## Refractive index, effective electron mass and band gap of crystals of space group Cmmm from calculation

We calculated the refractive index, effective electron mass and band gap of 13 crystals of space group Cmmm using PBEsol as implemented in VASP, and the results are collected in the following table.

```
crystal     long-wavelength refractive index  electron mass (mₑ)  band gap (eV)
KAlF4                                   1.38               0.573            6.6
LiAlF4                                  1.43               0.612            7.5
Mg3CdF8                                 1.47               0.560            4.8
K2Ca2BrCl5                              1.63               0.443            4.4
Li6IBrCl4                               1.83               0.416            5.0
SrMgC4                                  1.93               0.491            1.7
Si2GeSnO8                               2.00               0.301            2.5
Ca3ZnO4                                 2.06               0.336            3.0
HfSiSn2O8                               2.10               0.295            2.2
ScSbO4                                  2.13               0.332            1.5
HfGe2SnO8                               2.15               0.279            1.8
Mg3ZnS2O2                               2.28               0.352            2.2
TiGe2SnO8                               2.28               0.914            1.7
```

For the 3 crystals that contain fluorine, the mean refractive index amounts to 1.43, whereas the other crystals have a mean of 2.04. The refractive index tends to decrease as the band gap increases, so that crystals whose band gap is larger mostly show a lower refractive index. This trend does not hold for every pair, however. Of HfSiSn2O8 and SrMgC4, HfSiSn2O8 has the larger band gap (2.2 eV against 1.7 eV), yet its refractive index (2.10) is higher than that of SrMgC4 (1.93).

It is usual for PBEsol to give band gaps smaller than the measured ones.